We calculate the mean nearest-neighbour distance, density and formation energy of 9 crystals of space group P3m1 with PBE+D3(BJ), using GPAW, and collect the results in the table below.

```
crystal      mean nearest-neighbour distance (Å)  density (g/cm³)  formation energy (eV/atom)
Ti2W2Se5S3                                2.4762              6.8                       -0.89
Ta2W2Se3S5                                2.4790              8.2                       -0.92
ZrHfTi2S8                                 2.4838              4.3                       -1.53
TiTaSe2S2                                 2.4889              6.2                       -1.07
TiW3Se6S2                                 2.4951              8.1                       -0.75
Mo2TeSe2S                                 2.5200              7.0                       -0.64
ZrHf3Se4S4                                2.5843              6.5                       -1.52
AuBiSbCl                                  2.6586              9.3                        0.00
Hf3V2Te4Se6                               2.6629              7.5                       -0.89
```

In most cases, a higher formation energy goes together with a higher density. Compare Mo2TeSe2S with Ta2W2Se3S5: Mo2TeSe2S has the higher formation energy, -0.64 eV/atom against -0.92 eV/atom, while its density of 7.0 g/cm³ is lower than the 8.2 g/cm³ of Ta2W2Se3S5. The formation energy of ZrHfTi2S8 (-1.53 eV/atom) is close to that of ZrHf3Se4S4 (-1.52 eV/atom), while their densities differ clearly: 4.3 g/cm³ against 6.5 g/cm³. A mean formation energy of -1.31 eV/atom holds for the 3 crystals that contain hafnium, against -0.71 eV/atom for the remaining ones. At the top of the range for formation energy stands AuBiSbCl with 0.00 eV/atom. At the bottom stands ZrHfTi2S8 with -1.53 eV/atom.